For 8 crystals of space group P-43m, the table reports the estimated Vickers hardness and lattice parameter a. These are calculated values: the chgnet package was used with CHGNet 0.3.0 throughout.

```
crystal   estimated Vickers hardness (GPa)  a (Å)
Si3GeC4                               7.45  4.427
SiGe3C4                               5.37  4.544
Ga4As3N                               1.53  5.479
Al3InP4                               2.08  5.597
Ga4As3P                               1.32  5.678
AlIn3P4                               1.16  5.808
Ge7Sn                                 0.60  5.876
Ga3InAs4                              0.44  5.878
```

Si3GeC4 has the highest estimated Vickers hardness in this set, 7.45 GPa, while Ga3InAs4 has the lowest, 0.44 GPa. The estimated Vickers hardness and the lattice parameter a tend to run in opposite directions here: a higher estimated Vickers hardness usually comes with a smaller lattice parameter a. Al3InP4 and Ga4As3N go against this tendency. The estimated Vickers hardness of Al3InP4 (2.08 GPa) is higher than that of Ga4As3N (1.53 GPa), yet its lattice parameter a (5.597 Å) is larger than the lattice parameter a of Ga4As3N (5.479 Å). Among the crystals, 3 contain germanium. Their mean estimated Vickers hardness is 4.47 GPa, compared with 1.31 GPa for the others.